Maximum atomic spin moment and formation energy of crystals of space group P4mm

This table holds calculated maximum atomic spin moment and formation energy for 12 crystals of space group P4mm. The method is PBE, and the program is GPAW. Mean atomic mass comes straight from the formula, not from the calculations.

```
crystal,mean atomic mass (u),max. spin moment of an atom (μB),formation energy (eV/atom)
MnZnAlCu,52.7,2.7,-0.1352
Fe5Co4Ni3Pt2,77.2,2.8,-0.0377
ZnCrTlFe,94.4,2.9,0.4647
MnFeNi9Pt,69.5,3.3,-0.0791
Ta3Ru3N4,90.2,0.5,-0.4771
TiFeCoCu,56.5,2.0,-0.0645
ZnCrGaFe,60.7,2.6,0.0877
Fe2Co3Ni3,58.1,2.7,-0.0480
ZnCrInFe,72.0,2.9,0.2726
CaVS3,37.4,1.0,-1.0993
CeYCu4Si2Ge2,68.5,0.4,-0.5464
CeTi2Ga2Sb,82.8,0.6,-0.2843
```

- Crystals with a larger maximum atomic spin moment mostly have a higher formation energy too.
- Compare MnFeNi9Pt and ZnCrGaFe. The maximum atomic spin moment of MnFeNi9Pt is larger, 3.3 μB against 2.6 μB, but its formation energy is lower: −0.0791 eV/atom against 0.0877 eV/atom.
- Mean maximum atomic spin moment: 2.7 μB for the 7 crystals that contain iron, 1.0 μB for all others.
- The maximum atomic spin moment ranges from 0.4 μB for CeYCu4Si2Ge2 up to 3.3 μB for MnFeNi9Pt.